### Computed defect formation energy, maximum shift of a host atom and outward shift of the neighbours for point defects in crystals that contain germanium

For 18 point defects in crystals that contain germanium, the defect formation energy, maximum shift of a host atom and outward shift of the neighbours were calculated with SevenNet-l3i5+D3(BJ) using SevenNet. The results are tabulated below.

```
crystal,crystal structure,defect,defect formation energy (eV),max. shift of a host atom (Å),mean outward shift of neighbours (Å)
Zr3GeO8,I-42m,"Zr vacancy (4-fold site), cell of 23 atoms",16.77,0.25,0.062
GeSn3O8,Pmmm,"Sn vacancy (site 2 of 3), cell of 23 atoms",12.23,0.04,0.011
GeSnO4,Cmmm,"Sn vacancy, cell of 23 atoms",11.05,0.15,0.031
SiGeO4,P-42_1m,"O vacancy (next to 2 Ge and 1 Si), cell of 23 atoms",4.50,0.65,-0.195
Zr2SiGeO8,I-4,"O vacancy (next to 1 Ge), cell of 23 atoms",3.88,0.39,-0.386
ZrHfTiGeO8,I-4,"O vacancy (next to 1 Ge), cell of 23 atoms",3.86,0.32,-0.317
Si6GeC5,P31m,"Si-on-C antisite (site 1 of 2), cell of 36 atoms",2.95,0.32,0.305
Ge3N4,I-43d,"N vacancy, cell of 27 atoms",1.96,0.17,-0.170
TiPtGe,I-4m2,"Ti-on-Ge antisite, +0.8% biaxial strain in the (001) plane, cell of 24 atoms",1.95,0.03,0.003
GePbO4,Cmmm,"O vacancy (3-fold site), cell of 23 atoms",1.91,0.19,0.183
SiGeSnN4,Cc,"N vacancy (site 2 of 4), cell of 27 atoms",1.70,0.45,-0.119
HfSiGe4N8,C2/m,"N vacancy (next to 3 Ge and 1 Hf), cell of 27 atoms",1.51,0.31,-0.091
GeAsSe,–,"Se vacancy, sheet, cell of 23 atoms",0.93,0.36,-0.289
GeSeS,I2_12_12_1,"Ge-on-S antisite, cell of 36 atoms",0.83,0.42,-0.091
Cs2Ge2Br3Cl3,Cm,"Br-on-Cl antisite (1-fold site), cell of 30 atoms",0.27,0.13,0.134
Ge3Sn,P3m1,"Sn-on-Ge antisite (site 2 of 6), cell of 32 atoms",-0.18,0.16,0.146
SiGe4SnN8,P1,"Si-on-Ge antisite (site 3 of 4), cell of 28 atoms",-2.25,0.10,-0.094
YNbGe2O8,I-4,"Nb-on-Ge antisite (site 2 of 2), cell of 24 atoms",-2.38,0.15,0.114
```

No clear tendency linked the defect formation energy to the outward shift of the neighbours among these crystals. All defects were treated as neutral, and the energies refer to atoms exchanged with the pure elements.